### Films that contain phosphorus: work function and surface energy

7 films that contain phosphorus, each with its work function and surface energy. The numbers come from my PBEsol calculations in the unnamed code.

```json
[
  {"crystal": "NbP(110)", "crystal structure": "I4_1md", "film": "5.9 Å", "work function (eV)": 3.873, "surface energy (J/m²)": 2.487},
  {"crystal": "LuNi4P2(001)", "crystal structure": "P4_2/mnm", "film": "5.3 Å", "work function (eV)": 4.305, "surface energy (J/m²)": 2.171},
  {"crystal": "Nb2As3P(010)", "crystal structure": "Cm", "film": "8.3 Å", "work function (eV)": 4.501, "surface energy (J/m²)": 1.842},
  {"crystal": "MgNi2P(100)", "crystal structure": "Pnma", "film": "6.4 Å", "work function (eV)": 3.584, "surface energy (J/m²)": 1.631},
  {"crystal": "Ga5AsP3N(100)", "crystal structure": "Imm2", "film": "5.6 Å", "work function (eV)": 4.985, "surface energy (J/m²)": 0.896},
  {"crystal": "Zr4P4C(100)", "crystal structure": "I4/mmm", "film": "9.2 Å", "work function (eV)": 4.444, "surface energy (J/m²)": 0.856},
  {"crystal": "La3PTe2(110)", "crystal structure": "I4/mmm", "film": "12.7 Å", "work function (eV)": 2.945, "surface energy (J/m²)": 0.498}
]
```

In this table the surface energy does not follow the work function in any clear way. For Nb2As3P(010) and Zr4P4C(100) the work function is almost equal (4.501 eV, 4.444 eV). Their surface energies differ clearly, 1.842 J/m² and 0.856 J/m².